Band gaps in crystals that contain silicon

Here we compare band gaps for 8 crystals that contain silicon. The values come from calculations with LAK, run in VASP 6.6.1. The structures were relaxed beforehand with PBEsol, a different method. Mean atomic mass needs no calculation. The formula alone gives it.

| crystal | structure | mean atomic mass (u) | band gap (eV) |
|---|---|---|---|
| Si2GeSnO8 | Pm | 31.3 | 3.4 |
| Si2GePbO8 | C2 | 38.7 | 2.5 |
| SiGeSn2O6 | R3 | 43.4 | 2.1 |
| SiGe | P6_3/mmc | 50.4 | 1.0 |
| SiGeSnPbO8 | Pmmm | 46.2 | 0.9 |
| Ni2PtIrSi4 | Pm | 77.1 | 0.0 |
| HfTi3Si4 | Pm | 54.3 | 0.0 |
| Pd6Si2Ge | P-62m | 85.3 | 0.0 |

Of the crystals listed, 4 contain oxygen. On average their band gap is 2.2 eV, against 0.2 eV for the rest. Look at mean atomic mass and band gap side by side. A higher mean atomic mass usually comes with a smaller band gap. SiGe goes against this. Its mean atomic mass is higher than that of SiGeSnPbO8, 50.4 u against 46.2 u. Yet its band gap is larger: 1.0 eV against 0.9 eV.